Table of density and volume per atom for crystals of two elements

Below are 14 crystals of two elements. Their density and volume per atom were computed at the revPBE+D3(BJ) level with the unnamed plane-wave code. The calculations do not produce the mean atomic mass. That value is fixed by the composition of each crystal.

```
crystal  structure  mean atomic mass (u)  density (g/cm³)  volume per atom (Å³)
SiC       wurtzite                 20.05              3.3                  10.2
TiC      rock salt                 29.94              5.1                   9.7
CoO      rock salt                 37.47              6.5                   9.6
La2O3        P-3m1                 65.16              6.7                  16.3
NiO      rock salt                 37.35              6.7                   9.3
ZrN      rock salt                 52.62              7.4                  11.7
PbTe     rock salt                167.40              8.3                  33.4
Nb3Sn        Pm-3n                 99.36              9.3                  17.8
HfO2      P4_2/nmc                 70.16             10.4                  11.2
HfC      rock salt                 95.25             12.9                  12.3
TaN          P-62m                 97.48             14.5                  11.2
TaC      rock salt                 96.48             14.7                  10.9
FePt        P4/mmm                125.46             15.5                  13.4
WC       rock salt                 97.93             15.9                  10.2
```

The largest volume per atom in the table belongs to PbTe, at 33.4 Å³. The smallest belongs to NiO, at 9.3 Å³. A tendency appears when we sort by the volume per atom. As the volume per atom becomes larger, the mean atomic mass mostly becomes higher. La2O3 and WC run against this tendency. Although La2O3 has the larger volume per atom (16.3 Å³, compared with 10.2 Å³ for WC), its mean atomic mass of 65.16 u is lower than the 97.93 u of WC. Likewise, ZrN does not follow the tendency when set beside TaC. Its volume per atom of 11.7 Å³ is larger than the 10.9 Å³ of TaC. Its mean atomic mass of 52.62 u is nevertheless lower than the 96.48 u of TaC.